# Computed distance to the site's neighbours, change in volume per atom and maximum gap near the Fermi level for point defects in crystals that contain magnesium

We calculate the distance to the site's neighbours, change in volume per atom and maximum gap near the Fermi level of 14 point defects in crystals that contain magnesium with PBEsol, using SIESTA 5.4.2, and collect the results in the table below.

```
crystal	crystal structure	defect	mean distance to neighbours (Å)	change in volume (%)	max. gap near the Fermi level (eV)
MgF2	rutile	12.5% O, −2.4% biaxial strain in the (001) plane	2.0231	0.67	4.66
MgIn2S4	I4_1/amd	Sn-doped, cell of 28 atoms	2.6971	0.66	0.84
Mg3Zn4Se4S3	Imm2	25% P	2.3788	-2.02	1.59
Mg2Si	antifluorite	Ge-doped, cell of 24 atoms	2.7570	0.20	0.23
LiMgP	P-62m	16.7% Te	2.8896	6.61	0.28
Mg2AsCl	P3m1	11.1% Se, −1.2% biaxial strain in the (0001) plane	2.5555	0.81	1.11
MgPbSeS	Cm	25% Cl, −1.6% biaxial strain in the (11-20) plane	2.9124	0.46	0.57
MgO	rock salt	12.5% Bi	2.3798	15.35	2.79
Mg2CdO3	Immm	6.67% F	2.3395	2.06	1.40
MgHgF4	Cmmm	S-doped, −0.8% biaxial strain in the (100) plane, cell of 24 atoms	2.4101	1.03	1.07
Mg2Ge	antifluorite	Sb-doped, cell of 24 atoms	2.9306	2.04	0.25
MgZn3O4	P3m1	8.33% In	2.1142	2.84	0.95
MgZnO2	P3m1	Sn-doped, cell of 36 atoms	2.2895	2.56	1.11
Mg3ZnF8	Pmmm	Al-doped, cell of 36 atoms	1.8634	1.15	5.05
```

Across the table, the distance to the site's neighbours does not follow the change in volume per atom in any clear way. The 4 crystals that contain oxygen have a mean change in volume per atom of 5.70 %, and the others one of 1.16 %.